**Data brief: minimum direct gaps of crystals that contain selenium**

Below are minimum direct gaps of 6 crystals that contain selenium. None of the values is measured. They were computed in PySCF with HSE06. Structure relaxation used a different method: PBE. Unlike the other columns, the mean atomic mass is taken from the formula.

<table>
<tr><th>crystal</th><th>mean atomic mass (u)</th><th>minimum direct gap (eV)</th></tr>
<tr><td>K2Se (antifluorite)</td><td>52</td><td>2.99</td></tr>
<tr><td>Zn2SeS (P-4m2)</td><td>60</td><td>2.31</td></tr>
<tr><td>BaSe (rock salt)</td><td>108</td><td>3.21</td></tr>
<tr><td>TlBiSeS (C2/m)</td><td>131</td><td>0.80</td></tr>
<tr><td>TlBiTeSe (C2/m)</td><td>155</td><td>0.70</td></tr>
<tr><td>Pb2TeSe (P3m1)</td><td>155</td><td>1.50</td></tr>
</table>

The trend is negative. A larger minimum direct gap usually comes with a lower mean atomic mass. Not every pair fits. For BaSe, the minimum direct gap is 3.21 eV, larger than the 2.99 eV of K2Se. Its mean atomic mass of 108 u is higher than the 52 u of K2Se.